### Density and mean nearest-neighbour distance of crystals of three elements

The table below lists density and mean nearest-neighbour distance for 18 crystals of three elements, calculated with PET-OMAD-S in UPET. Unlike the other columns, mean atomic mass follows from the formula alone.

| crystal | structure | density (g/cm³) | mean nearest-neighbour distance (Å) | mean atomic mass (u) |
|---|---|---|---|---|
| HfSi6C7 | R3m | 4.6 | 1.91 | 31 |
| GaIn2P3 | Imm2 | 4.6 | 2.42 | 65 |
| RbNbO3 | P4mm | 4.7 | 2.08 | 45 |
| Y3CF5 | P-62m | 4.9 | 2.25 | 42 |
| MgCd2Te3 | Imm2 | 5.2 | 2.79 | 105 |
| Cd4Se3S | Cm | 5.5 | 2.58 | 90 |
| B6Sb5P | P31m | 5.9 | 2.12 | 59 |
| Ge8Te7S | Pmmm | 6.3 | 2.87 | 94 |
| YZrN2 | R-3m | 6.7 | 2.31 | 52 |
| TaVSi4 | Amm2 | 7.0 | 2.50 | 57 |
| NaAuSe | P6_3/mmc | 7.3 | 2.77 | 100 |
| TiGa5Cu2 | I4/mmm | 7.7 | 2.62 | 65 |
| Tl2Ni3S2 | R-3m | 9.3 | 2.32 | 93 |
| ZrPtSi | half-Heusler | 9.3 | 2.63 | 105 |
| CuAg2Sn | Pmn2_1 | 9.9 | 2.81 | 99 |
| Ru4Si3Pb | R3 | 10.0 | 2.44 | 87 |
| TiInRh2 | Heusler | 10.0 | 2.71 | 92 |
| InCuAu2 | P3m1 | 14.0 | 2.71 | 143 |

- Values of mean nearest-neighbour distance range from 1.91 Å for HfSi6C7 to 2.87 Å for Ge8Te7S.
- Mean atomic mass generally follows mean nearest-neighbour distance: crystals whose mean nearest-neighbour distance is larger mostly have a higher mean atomic mass.
- The tendency does not hold for Ge8Te7S and InCuAu2. With mean nearest-neighbour distance values of 2.87 Å and 2.71 Å, the mean atomic mass of Ge8Te7S is lower: 94 u against 143 u.
- Another exception: TiGa5Cu2 has a larger mean nearest-neighbour distance than Tl2Ni3S2 (2.62 Å versus 2.32 Å), while its mean atomic mass is lower (65 u versus 93 u).